### Crystals that contain arsenic compared by density and mean nearest-neighbour distance

The table below lists the density and mean nearest-neighbour distance of 21 crystals that contain arsenic, calculated with PET-MAD-S 1.6 in UPET. Mean atomic masses are listed for reference. They follow from the formulas rather than from the calculations. These results say nothing about whether each crystal can be made, and some of the structures exist only on paper.

| crystal | structure | density (g/cm³) | mean nearest-neighbour distance (Å) | mean atomic mass (u) |
|---|---|---|---|---|
| Al3GaSb2As2 | Cmm2 | 4.3 | 2.53 | 68.0 |
| AlGaInAs3 | P3m1 | 4.9 | 2.49 | 72.7 |
| GaIn2As2P | Imm2 | 5.2 | 2.52 | 80.0 |
| Cs2AuAsCl6 | Fm-3m | 4.4 | 2.76 | 75.0 |
| TaNbSbAs | Cm | 10.1 | 2.66 | 117.6 |
| Mg2AsCl | R3m | 2.5 | 2.52 | 39.7 |
| Al4SbAs3 | Amm2 | 3.8 | 2.49 | 56.8 |
| LaWAs3 | R-3c | 8.0 | 2.61 | 109.5 |
| Cs4Sb3As3 | Cm | 4.1 | 3.05 | 112.2 |
| BaRu2As2 | I4/mmm | 7.6 | 2.63 | 97.9 |
| ZrCuSiAs | P4/nmm | 6.6 | 2.59 | 64.4 |
| Al2InAs3 | I-4m2 | 4.4 | 2.49 | 65.6 |
| In4SbAsP2 | P-42m | 5.2 | 2.62 | 89.7 |
| AlIn3As4 | Pmmm | 6.1 | 2.83 | 83.9 |
| Al5As2P2N | R3m | 3.1 | 2.25 | 36.1 |
| Al5As2P3 | I-4m2 | 2.9 | 2.40 | 37.8 |
| Ga3AlAs4 | Pm | 4.9 | 2.45 | 67.0 |
| Al3B2Sb3As2 | R3m | 4.6 | 2.37 | 61.8 |
| Ga5As3N2 | I-4m2 | 5.7 | 2.20 | 60.1 |
| Al3GaInAs5 | R3m | 4.4 | 2.47 | 64.0 |
| Al2In4Sb3As3 | Cm | 5.2 | 2.61 | 91.9 |

Sorting the table by mean atomic mass shows the mean nearest-neighbour distance changing in the same direction in most cases, if not in all. Among the crystals that break the pattern are Ga3AlAs4 and Mg2AsCl, where a higher mean atomic mass for Ga3AlAs4 (67.0 u against 39.7 u) goes with a smaller mean nearest-neighbour distance (2.45 Å against 2.52 Å). The mean nearest-neighbour distance ranges from 2.20 Å for Ga5As3N2 to 3.05 Å for Cs4Sb3As3.